### A comparison of longitudinal speed of sound and transverse speed of sound across crystals of three elements

For 9 crystals of three elements, the longitudinal speed of sound and transverse speed of sound were calculated with vdW-DF3-opt2, using Quantum ESPRESSO 7.5, and the results are collected in the following table.

```
crystal                longitudinal speed of sound (km/s)  transverse speed of sound (km/s)
TiPtGe (half-Heusler)                               4.901                              2.45
La3MgO (Pm-3m)                                      4.261                              2.42
HgCdSe2 (P-4m2)                                     3.121                              1.39
GaInS3 (P6_3/mmc)                                   4.995                              2.41
InNi2Cu (P4/mmm)                                    5.087                              2.65
GaAgTe2 (P-4m2)                                     3.310                              1.55
Ca3SnSe4 (Pm-3m)                                    4.649                              2.69
InNiSb (half-Heusler)                               4.034                              2.03
PtIrSi (half-Heusler)                               4.887                              2.42
```

Of the crystals listed, Ca3SnSe4 has the highest transverse speed of sound, at 2.69 km/s, and HgCdSe2 the lowest transverse speed of sound, at 1.39 km/s. The longitudinal speed of sound and the transverse speed of sound rise together in most cases, though not in every pair of crystals. GaInS3 departs from this tendency. Its longitudinal speed of sound is higher than that of Ca3SnSe4 (4.995 km/s against 4.649 km/s), yet its transverse speed of sound is lower (2.41 km/s against 2.69 km/s).